### Point defects in crystals that contain gallium, with maximum gap near the Fermi level, change in volume per atom and distance to the site's neighbours

Calculated maximum gap near the Fermi level, change in volume per atom and distance to the site's neighbours are tabulated for 10 point defects in crystals that contain gallium. Calculations were done with PBEsol in the unnamed code.

| crystal | crystal structure | defect | max. gap near the Fermi level (eV) | change in volume (%) | mean distance to neighbours (Å) |
|---|---|---|---|---|---|
| GaInF6 | R-3 | Si-doped, cell of 32 atoms | 4.1 | -0.15 | 1.72 |
| YGaO3 | P6_3cm | Cd-doped, cell of 30 atoms | 2.7 | 2.47 | 2.18 |
| AlGaO3 | R32 | Zn-doped, cell of 40 atoms | 3.6 | 1.20 | 2.05 |
| Ga3AsP2 | Cmc2_1 | Sn-doped, cell of 24 atoms | 0.7 | 2.75 | 2.56 |
| Zn2GaAgSe4 | I-42m | Sn-doped, cell of 32 atoms | 0.4 | 2.37 | 2.68 |
| Al2GaAsP2 | I-4m2 | 5.56% Pb | 0.8 | 1.46 | 2.67 |
| ScGaN2 | R-3m | 25% Ca | 1.6 | 2.90 | 2.29 |
| AlGa2N3 | Imm2 | 5.56% Sn | 2.1 | 1.75 | 2.07 |
| AlGa4InP6 | R3 | Cd-doped, cell of 24 atoms | 1.0 | 1.47 | 2.50 |
| Ga2O3 | C2/m | P-doped, cell of 40 atoms | 1.3 | 1.98 | 2.13 |

Si-doped GaInF6 has the largest maximum gap near the Fermi level in the table, at 4.1 eV. Sn-doped Zn2GaAgSe4 has the smallest, at 0.4 eV. A tendency is seen: as the distance to the site's neighbours rises, the maximum gap near the Fermi level mostly falls. The trend is not followed by Cd-doped YGaO3 and AlGa2N3 with 5.56% Sn. The distance to the site's neighbours of Cd-doped YGaO3 is larger (2.18 Å, against 2.07 Å for AlGa2N3 with 5.56% Sn), while the maximum gap near the Fermi level of Cd-doped YGaO3, at 2.7 eV, is larger than the 2.1 eV of AlGa2N3 with 5.56% Sn.